This table holds mean nearest-neighbour distance, density of states near the Fermi level, surface energy and work function of 11 films with (0001) faces. Each value is a PBE result from VASP 6.6.1.

```
crystal         crystal structure    film  mean nearest-neighbour distance (Å)  DOS within 0.2 eV of the Fermi level (states/eV per atom)  surface energy (J/m²)  work function (eV)
NbMo2(0001)             CdI2 type   8.4 Å                                 2.62                                                       0.98                  3.087                3.95
Ru(0001)                      hcp   6.4 Å                                 2.60                                                       0.95                  2.545                4.96
Ni(0001)                      hcp  14.3 Å                                 2.47                                                       2.08                  1.841                5.06
LiZn3(0001)              P6_3/mmc   6.6 Å                                 2.74                                                       0.38                  0.771                4.18
Cu(0001)                 P6_3/mmc  10.5 Å                                 2.56                                                       0.33                  1.295                4.74
Ag(0001)                      hcp  14.5 Å                                 2.92                                                       0.30                  0.727                4.41
Co(0001)                      hcp  18.1 Å                                 2.45                                                       0.89                  2.124                4.93
Ti(0001)                   P6/mmm  13.2 Å                                 2.70                                                       1.34                  2.479                3.63
NbSi2(0001)                P6_222   6.6 Å                                 2.59                                                       0.93                  2.256                4.07
Hf3Sb(0001)              P6_3/mmc  10.3 Å                                 3.02                                                       0.76                  1.109                4.08
Fe4CoNi2(0001)               R-3m  11.5 Å                                 2.37                                                       0.96                  2.075                3.93
```

- Of all entries, Ni(0001) shows the highest density of states near the Fermi level (2.08 states/eV per atom) and Ag(0001) the lowest (0.30 states/eV per atom).
- Density of states near the Fermi level and surface energy tend to rise together. A higher density of states near the Fermi level usually comes with a higher surface energy.
- Against the trend, Ni(0001) has a higher density of states near the Fermi level than Ru(0001), 2.08 states/eV per atom against 0.95 states/eV per atom, and a surface energy that is lower, 1.841 J/m² against 2.545 J/m².
- Also against the tendency: Fe4CoNi2(0001) has a higher density of states near the Fermi level than NbSi2(0001) (0.96 states/eV per atom and 0.93 states/eV per atom), while its surface energy is lower (2.075 J/m² and 2.256 J/m²).